**Volume per atom and density across crystals that contain phosphorus**

We ran PBE in VASP on 16 crystals that contain phosphorus. What came out is the volume per atom and density you see in the table. The mean atomic mass is just the formula, worked out. No calculation needed.

| crystal | volume per atom (Å³) | density (g/cm³) | mean atomic mass (u) |
|---|---|---|---|
| Al2BP3 (P6_3mc) | 17.8 | 2.45 | 26 |
| GeP5 (I4/mmm) | 18.3 | 3.43 | 38 |
| Al3B2P5 (I-4m2) | 17.0 | 2.52 | 26 |
| Ga2SbP (P3m1) | 25.3 | 4.80 | 73 |
| Ga4PN3 (Amm2) | 13.9 | 5.25 | 44 |
| Ga3P2N (Imm2) | 17.4 | 4.53 | 48 |
| InP (CsCl type) | 20.5 | 5.90 | 73 |
| Be2SbP3 (P-3m1) | 17.4 | 3.71 | 39 |
| BaGeP4 (F-43m) | 22.2 | 4.17 | 56 |
| BeB2P3 (C2) | 13.6 | 2.51 | 21 |
| SbP (wurtzite) | 29.0 | 4.37 | 76 |
| AlGa5P6 (P-4m2) | 20.9 | 3.72 | 47 |
| InP2N3 (P4mm) | 12.7 | 4.78 | 36 |
| GaInP2 (Immm) | 26.7 | 3.84 | 62 |
| Ge2P (P4/mmm) | 21.9 | 4.46 | 59 |
| Pd3GeP (Pm-3m) | 19.6 | 7.17 | 85 |

Which crystal has the largest volume per atom? That's SbP, at 29.0 Å³. The smallest belongs to InP2N3, at 12.7 Å³. Put the mean atomic mass next to the volume per atom. Mostly, when one goes up, so does the other. Here's an exception. The mean atomic mass of Ga4PN3, 44 u, is higher than the 26 u of Al2BP3. Even so, the volume per atom of Ga4PN3 is smaller: 13.9 Å³, where Al2BP3 has 17.8 Å³. Another exception is Pd3GeP and BaGeP4. Of the two, Pd3GeP has the higher mean atomic mass, 85 u to 56 u. Yet the volume per atom of Pd3GeP is smaller, 19.6 Å³ to 22.2 Å³.